## Films that contain niobium and their mean nearest-neighbour distance and surface energy

The table below lists the mean nearest-neighbour distance and surface energy of 9 films that contain niobium, calculated with MACE-MPA-0 in MACE 0.3.16.

```
crystal        crystal structure    film  mean nearest-neighbour distance (Å)  surface energy (J/m²)
LaNbO4(001)               I4_1/a   8.8 Å                                 1.98                   0.69
NbN(10-10)             NiAs type   5.1 Å                                 2.14                   1.82
Nb2C(10-10)            CdI2 type  13.5 Å                                 2.17                   2.72
NbAlN2(11-20)               R-3m   7.2 Å                                 2.04                   2.11
ZrHfNbN3(100)             P2_1/m   5.6 Å                                 2.07                   2.25
NbWSi4(100)                 Cmmm   4.6 Å                                 2.54                   1.73
HfNbO4(100)              P-42_1m   7.2 Å                                 1.96                   0.89
Nb8Au(110)                I4/mmm  20.5 Å                                 2.83                   2.30
MgNb2O5(001)                Cmcm   9.8 Å                                 1.93                   0.64
```

Crystals with a higher surface energy mostly have a larger mean nearest-neighbour distance as well. One case against the tendency: ZrHfNbN3(100), with a higher surface energy than NbWSi4(100) (2.25 J/m² against 1.73 J/m²), has a mean nearest-neighbour distance of 2.07 Å, which is smaller than the 2.54 Å of NbWSi4(100). Among these crystals, the largest mean nearest-neighbour distance belongs to Nb8Au(110), at 2.83 Å, and the smallest to MgNb2O5(001), at 1.93 Å.